Computed density of states near the Fermi level and defect formation energy for zirconium vacancies

Below are PBEsol values of density of states near the Fermi level and defect formation energy for 13 zirconium vacancies, all calculated with VASP 6.6.1.

| crystal | crystal structure | defect | DOS within 0.4 eV of the Fermi level (states/eV per atom) | defect formation energy (eV) |
|---|---|---|---|---|
| ZrTiNbN3 | Imm2 | Zr vacancy, cell of 29 atoms | 0.36 | 2.883 |
| ZrCo2 | cubic Laves | Zr vacancy, cell of 23 atoms | 1.35 | 2.054 |
| ZrHfCN | P3m1 | Zr vacancy, cell of 35 atoms | 0.31 | 6.527 |
| Zr3NbC4 | R-3m | Zr vacancy (site 1 of 2), cell of 31 atoms | 0.29 | 8.523 |
| Zr2Ta3 | R-3m | Zr vacancy, cell of 34 atoms | 1.24 | 0.448 |
| ZrSi | Cmcm | Zr vacancy, cell of 23 atoms | 0.38 | 2.046 |
| ZrVN2 | P-3m1 | Zr vacancy, −4.5% biaxial strain in the (0001) plane, cell of 35 atoms | 0.53 | 2.040 |
| ZrHf3N4 | Cmmm | Zr vacancy, +0.75% biaxial strain in the (001) plane, cell of 31 atoms | 0.26 | 2.744 |
| Zr4HfN5 | I4/m | Zr vacancy, cell of 29 atoms | 0.26 | 3.014 |
| ZrHfC2 | P4/mmm | Zr vacancy, cell of 31 atoms | 0.25 | 9.367 |
| Zr2HfTiN4 | R3m | Zr vacancy (site 2 of 2), cell of 31 atoms | 0.30 | 3.098 |
| Zr2Al4C5 | R-3m | Zr vacancy, cell of 32 atoms | 0.35 | 8.781 |
| Zr2TaC3 | P-3m1 | Zr vacancy, cell of 23 atoms | 0.30 | 8.134 |

The Zr vacancy in ZrCo2 has the highest density of states near the Fermi level (1.35 states/eV per atom) and the Zr vacancy in ZrHfC2 the lowest density of states near the Fermi level (0.25 states/eV per atom). Crystals with a higher defect formation energy tend to have a lower density of states near the Fermi level. The trend does not hold for the Zr vacancy in Zr2Al4C5 and the Zr vacancy in ZrHf3N4, among others: the Zr vacancy in Zr2Al4C5 has the higher defect formation energy of the two (8.781 eV against 2.744 eV) but a higher density of states near the Fermi level (0.35 states/eV per atom against 0.26 states/eV per atom). The same kind of exception is seen for the Zr vacancy in Zr2TaC3 relative to the Zr vacancy in Zr4HfN5. The defect formation energy of the Zr vacancy in Zr2TaC3 is higher at 8.134 eV versus 3.014 eV, yet its density of states near the Fermi level of 0.30 states/eV per atom is higher than the 0.26 states/eV per atom found for the Zr vacancy in Zr4HfN5. The defect formation energy of the Zr vacancy in ZrCo2 (2.054 eV) is close to that of the Zr vacancy in ZrVN2 (2.040 eV), yet their density of states near the Fermi level values differ clearly (1.35 states/eV per atom and 0.53 states/eV per atom).

Only neutral defects are considered, and the pure elements serve as the reservoir for exchanged atoms.